We calculated the maximum shift of a host atom and outward shift of the neighbours of 9 barium vacancies in crystals that contain oxygen with MACE-MPA-0+D3(BJ) as implemented in MACE 0.3.16, and the values are collected in the table.

| crystal | crystal structure | defect | max. shift of a host atom (Å) | mean outward shift of neighbours (Å) |
|---|---|---|---|---|
| Ba3HfTi2O9 | Pmm2 | Ba vacancy (site 2 of 2), cell of 29 atoms | 0.11 | 0.039 |
| Ba2MgWO6 | Fm-3m | Ba vacancy, cell of 29 atoms | 0.10 | 0.045 |
| Ba2Sr2RuMoO8 | Amm2 | Ba vacancy (site 1 of 2), cell of 27 atoms | 0.16 | 0.053 |
| Ba2NbGaO6 | P4/mmm | Ba vacancy, cell of 29 atoms | 0.11 | 0.054 |
| BaLaAlO4 | I4mm | Ba vacancy, cell of 34 atoms | 0.12 | 0.071 |
| Ba3Ti2SnO9 | Cmm2 | Ba vacancy (site 2 of 2), cell of 29 atoms | 0.13 | 0.072 |
| Ba2ZrHfO6 | P4/mmm | Ba vacancy, cell of 29 atoms | 0.15 | 0.107 |
| BaSnO3 | cubic perovskite | Ba vacancy, cell of 39 atoms | 0.13 | 0.126 |
| BaP2H4O4 | Ccce | Ba vacancy, cell of 43 atoms | 0.62 | 0.384 |

The outward shift of the neighbours tended to be larger where the maximum shift of a host atom was larger, with some exceptions. Compared with the Ba vacancy in Ba3Ti2SnO9, the Ba vacancy in Ba2Sr2RuMoO8 had a larger maximum shift of a host atom (0.16 Å against 0.13 Å) but a smaller outward shift of the neighbours (0.053 Å against 0.072 Å), contrary to the trend. The largest outward shift of the neighbours in the set belonged to the Ba vacancy in BaP2H4O4, at 0.384 Å, while the Ba vacancy in Ba3HfTi2O9 had the smallest outward shift of the neighbours, at 0.039 Å.